# Table of defect formation energy and density of states near the Fermi level for point defects in crystals that contain palladium

For 11 point defects in crystals that contain palladium, I calculated the defect formation energy and density of states near the Fermi level with PBEsol in VASP, and the results are in the table below.

\begin{tabular}{lrrrr}
\hline
crystal & crystal structure & defect & defect formation energy (eV) & DOS within 0.4 eV of the Fermi level (states/eV per atom) \\
\hline
LaPd5 & P6/mmm & La-on-Pd antisite (6-fold site), cell of 36 atoms & -1.290 & 0.63 \\
InPd2Sb & P4/mmm & Pd-on-In antisite, cell of 32 atoms & 0.130 & 0.41 \\
PdSb & NiAs type & Pd vacancy, cell of 31 atoms & 0.162 & 0.46 \\
Y2Pd2Pb & P4/mbm & Pd interstitial, cell of 31 atoms & 0.627 & 0.53 \\
PdSe2 & Pa-3 & Se vacancy, cell of 23 atoms & 0.729 & 0.59 \\
NbPd3 & I4/mmm & Nb-on-Pd antisite (site 2 of 2), cell of 36 atoms & 0.911 & 0.63 \\
PdPtSi2 & P2\_1/m & Pd-on-Si antisite (site 2 of 2), −3\% biaxial strain in the (010) plane, cell of 32 atoms & 1.159 & 0.26 \\
Pd6Si2Ge & P3 & Pd vacancy (4-fold site), cell of 26 atoms & 1.601 & 0.23 \\
PdPtSi & I-4m2 & Si-on-Pd antisite, cell of 24 atoms & 1.868 & 0.42 \\
Ti2PdIrSi4 & Pm & Ir vacancy, cell of 31 atoms & 2.047 & 0.51 \\
Pd4S & P-42\_1c & Pd-on-S antisite, cell of 40 atoms & 2.108 & 0.70 \\
\hline
\end{tabular}

In terms of density of states near the Fermi level, the range runs from 0.23 states/eV per atom for the Pd vacancy in Pd6Si2Ge up to 0.70 states/eV per atom for the Pd-on-S antisite in Pd4S. I can't see any clear relation between the density of states near the Fermi level and the defect formation energy in this table. The 4 crystals that contain silicon have a mean density of states near the Fermi level of 0.35 states/eV per atom, and the others one of 0.56 states/eV per atom.